Calculated with PBEsol in VASP: density of states near the Fermi level, maximum shift of a host atom and outward shift of the neighbours of 15 point defects in crystals that contain nitrogen.

```
crystal,crystal structure,defect,DOS within 0.4 eV of the Fermi level (states/eV per atom),max. shift of a host atom (Å),mean outward shift of neighbours (Å)
Hf5CN4,I4/m,"N vacancy, cell of 29 atoms",0.3,0.067,0.053
ZrHfTiN3,P3m1,"Ti-on-Zr antisite, cell of 24 atoms",0.4,0.064,-0.053
Hf2CN,R-3m,"C vacancy, cell of 27 atoms",0.2,0.086,0.084
HfTiCN,R3m,"C-on-N antisite, cell of 28 atoms",0.3,0.015,-0.008
HfTi2N3,P-3m1,"Ti vacancy, cell of 23 atoms",0.3,0.096,0.072
WN,P6_3/mmc,"W vacancy (site 2 of 2), cell of 31 atoms",0.3,0.102,-0.004
Hf2TiC2N,I4mm,"C vacancy (next to 5 Hf and 1 Ti), cell of 29 atoms",0.2,0.151,0.071
HfNbCN,P4/mmm,"Hf vacancy, +1.5% biaxial strain in the (001) plane, cell of 31 atoms",0.3,0.075,0.031
ZrTi3C3N,R3m,"Zr vacancy, cell of 31 atoms",0.2,0.091,0.064
ZrTi3N4,Pm-3m,"Ti-on-Zr antisite, cell of 32 atoms",0.4,0.054,-0.054
ScN,rock salt,"Sc vacancy, cell of 31 atoms",0.3,0.124,0.124
ZrTi4N5,C2/m,"Zr-on-Ti antisite (site 1 of 2), cell of 30 atoms",0.4,0.069,0.060
Ta4CN,P-3m1,"N vacancy, cell of 23 atoms",0.5,0.018,-0.004
Nb2CN,P3m1,"N-on-C antisite, cell of 36 atoms",0.6,0.068,-0.028
TaNb2CN2,P-6m2,"C vacancy, +1.5% biaxial strain in the (0001) plane, cell of 23 atoms",0.3,0.035,0.035
```

0.151 Å for the C vacancy in Hf2TiC2N is the largest maximum shift of a host atom listed. The smallest is 0.015 Å, for the C-on-N antisite in HfTiCN. Crystals with a larger maximum shift of a host atom mostly have a larger outward shift of the neighbours as well.

The W vacancy in WN and the Zr-on-Ti antisite in ZrTi4N5 go against this. The W vacancy in WN has the larger maximum shift of a host atom (0.102 Å against 0.069 Å), yet its outward shift of the neighbours is smaller: -0.004 Å against 0.060 Å. The maximum shift of a host atom of the N vacancy in Hf5CN4 (0.067 Å) hardly differs from that of the N-on-C antisite in Nb2CN (0.068 Å). Their outward shift of the neighbours, at 0.053 Å and -0.028 Å, differs a good deal.